**Crystals that contain silver: effective electron mass and maximum zone-centre phonon frequency without LO shift**

Here we compare 11 crystals that contain silver. For each one the table gives the effective electron mass and maximum zone-centre phonon frequency without LO shift. The values come from r2SCAN calculations in the unnamed code.

```
crystal	electron mass (mₑ)	max. phonon at Γ, no LO shift (cm⁻¹)
CuAgCl2 (P3m1)	0.261	260.5
MgAg2GeSe4 (I-4)	0.136	279.4
GaAgO2 (R-3m)	0.348	670.4
Ag5PS4Cl2 (Amm2)	0.255	509.8
AgInTe2 (I-42d)	0.062	163.9
AgBiO2 (R-3m)	0.445	549.9
GaAgO2 (P3m1)	0.255	769.1
TlAgTe (P4/nmm)	0.182	106.6
CaAg2O2 (I4_1/amd)	0.872	558.7
Mg2AlAgSe4 (I-42m)	0.193	356.6
CdAg2SiTe4 (I-42m)	0.089	345.9
```

As a rule, a larger effective electron mass comes with a higher maximum zone-centre phonon frequency without LO shift. The rule is a tendency, not a law. An exception is CuAgCl2 against Mg2AlAgSe4: CuAgCl2 has the larger effective electron mass of the two (0.261 mₑ against 0.193 mₑ), yet its maximum zone-centre phonon frequency without LO shift of 260.5 cm⁻¹ is lower than that of Mg2AlAgSe4 (356.6 cm⁻¹). TlAgTe shows the lowest maximum zone-centre phonon frequency without LO shift, 106.6 cm⁻¹. GaAgO2 (P3m1) shows the highest, 769.1 cm⁻¹. The mean maximum zone-centre phonon frequency without LO shift is 637.0 cm⁻¹ for the 4 crystals that contain oxygen and 289.0 cm⁻¹ for all others.